For 7 point defects in crystals that contain titanium, the table gives the density of states near the Fermi level, change in volume per atom and substitution energy as calculated in the unnamed plane-wave code at the r2SCAN level.

| crystal | crystal structure | defect | DOS within 0.4 eV of the Fermi level (states/eV per atom) | change in volume (%) | substitution energy (eV) |
|---|---|---|---|---|---|
| Li4TiNb3 | R-3m | Cu-doped, −1% biaxial strain in the (111) plane, cell of 32 atoms | 0.61 | −0.291 | −1.129 |
| TiIr3 | Cu3Au type | Zr-doped, cell of 32 atoms | 0.70 | 1.077 | 0.082 |
| Ti3In | P6_3/mmc | Zn-doped, cell of 24 atoms | 1.16 | −1.585 | 0.526 |
| TiTaAl2 | P4/mmm | Zn-doped, cell of 32 atoms | 0.56 | −0.257 | 0.529 |
| Ti2N | I4_1/amd | C-doped, cell of 30 atoms | 0.45 | 0.628 | 2.004 |
| Ti2NiPtSi2 | Pmn2_1 | Ag-doped, cell of 24 atoms | 0.50 | 0.734 | 2.765 |
| Ti2O | CdI2 type | S-doped, cell of 27 atoms | 0.40 | 3.791 | 4.020 |

Zn-doped Ti3In has the highest density of states near the Fermi level in the table, 1.16 states/eV per atom, and S-doped Ti2O has the lowest density of states near the Fermi level, 0.40 states/eV per atom. There is a tendency for the density of states near the Fermi level to be lower when the substitution energy is higher.

The tendency does not hold for Zn-doped Ti3In and Cu-doped Li4TiNb3. Although Zn-doped Ti3In has a higher substitution energy (0.526 eV against −1.129 eV), its density of states near the Fermi level of 1.16 states/eV per atom is higher than the 0.61 states/eV per atom of Cu-doped Li4TiNb3. The substitution energy hardly separates Zn-doped Ti3In (0.526 eV) from Zn-doped TiTaAl2 (0.529 eV). Their densities of states near the Fermi level, 1.16 states/eV per atom and 0.56 states/eV per atom, are clearly apart.

All defects here are neutral, and their energies are for atoms exchanged with the pure elements.